# Crystals that contain scandium: band gaps

Calculations with LDA in FLEUR give the band gaps for the 11 crystals that contain scandium in the table below. The crystal structures used here had been relaxed beforehand with PBE. Note the difference in origin: the mean atomic mass follows from the formula, while the other values were calculated.

```
crystal	structure	mean atomic mass (u)	band gap (eV)
Sc3AlN4	P-43m	27.2	2.35
Sc3In2N5	C2/m	43.5	1.50
Sc3Al4InN8	R-3m	29.4	1.32
YScInN3	Imm2	48.5	1.09
YSc2Ga2N5	R3m	38.8	0.79
Y2ScInN4	I-4m2	49.2	0.74
Sc4In3N7	R3m	44.5	0.72
ScInN2	P-3m1	46.9	0.59
YScAlN3	I4mm	33.8	0.33
Sc3InC	Pm-3m	52.3	0.00
Sc2PBr3	P4/mmm	60.1	0.00
```

- In most of the table, the mean atomic mass falls as the band gap rises, so that a larger band gap tends to come with a lower mean atomic mass.
- YScInN3 and YScAlN3 go against this. Although YScInN3 has the larger band gap of the two (1.09 eV and 0.33 eV), its mean atomic mass of 48.5 u is higher than the 33.8 u of YScAlN3.
- Averaged over the 3 crystals that contain aluminium, the band gap is 1.33 eV, compared with 0.68 eV for the remaining crystals.